**Data brief: longitudinal speed of sound, density and linear thermal expansion coefficient at 300 K of crystals that contain molybdenum**

For each of 11 crystals that contain molybdenum, the table gives the longitudinal speed of sound, density and linear thermal expansion coefficient at 300 K as calculated with PBEsol in Quantum ESPRESSO 7.5.

| crystal | structure | longitudinal speed of sound (km/s) | density (g/cm³) | linear thermal expansion at 300 K (×10⁻⁶/K) |
|---|---|---|---|---|
| PtWMo2 | P4/mmm | 5.520 | 15.622 | 6.87 |
| TaMo2B6 | R-3m | 7.750 | 9.199 | 6.21 |
| SrMoO4 | I4_1/a | 4.954 | 4.780 | 12.51 |
| MoSiGe | I4mm | 7.394 | 7.767 | 7.82 |
| ZrMo2 | cubic Laves | 5.665 | 8.817 | 4.95 |
| WMoC2 | P-3m1 | 7.614 | 12.239 | 4.74 |
| Ca2WMoO8 | I-4 | 4.931 | 5.294 | 11.76 |
| NbMo3 | Fm-3m | 6.369 | 10.035 | 4.96 |
| VMo | Cmmm | 6.382 | 8.668 | 5.97 |
| WMo | P4/nmm | 5.732 | 15.011 | 4.65 |
| NbMo | CsCl type | 6.053 | 9.646 | 5.46 |

The largest linear thermal expansion coefficient at 300 K belongs to SrMoO4 and the smallest linear thermal expansion coefficient at 300 K to WMo. Where the density is higher, the linear thermal expansion coefficient at 300 K is mostly smaller. Compare PtWMo2 with ZrMo2: the density is 15.622 g/cm³ against 8.817 g/cm³, so higher for PtWMo2, while the linear thermal expansion coefficient at 300 K of PtWMo2 is larger, 6.87 ×10⁻⁶/K against 4.95 ×10⁻⁶/K.